### Formation energy and product of resistivity and mean free path of crystals of space group R-3m

Calculations with r2SCAN in the unnamed code give the formation energy and product of resistivity and mean free path of the 10 crystals of space group R-3m listed here.

| crystal | formation energy (eV/atom) | resistivity × mean free path (×10⁻¹⁶ Ω m²) |
|---|---|---|
| InCu2N | 0.5143 | 8.80 |
| InCd2N | 0.3345 | 17.50 |
| PtIr | 0.0969 | 4.30 |
| Al2SbP | -0.1467 | 12.26 |
| Ba2N | -0.5931 | 37.56 |
| Hf2Al3Ir | -0.7843 | 14.55 |
| Ti2GaC | -0.8569 | 15.90 |
| LaZrN2 | -1.7658 | 13.59 |
| Sc2SeS | -2.0060 | 17.64 |
| LuZrN2 | -2.0357 | 11.18 |

The product of resistivity and mean free path does not follow the formation energy in any clear way for these crystals. Of the crystals in the table, InCu2N has the highest formation energy at 0.5143 eV/atom, and LuZrN2 has the lowest, at -2.0357 eV/atom.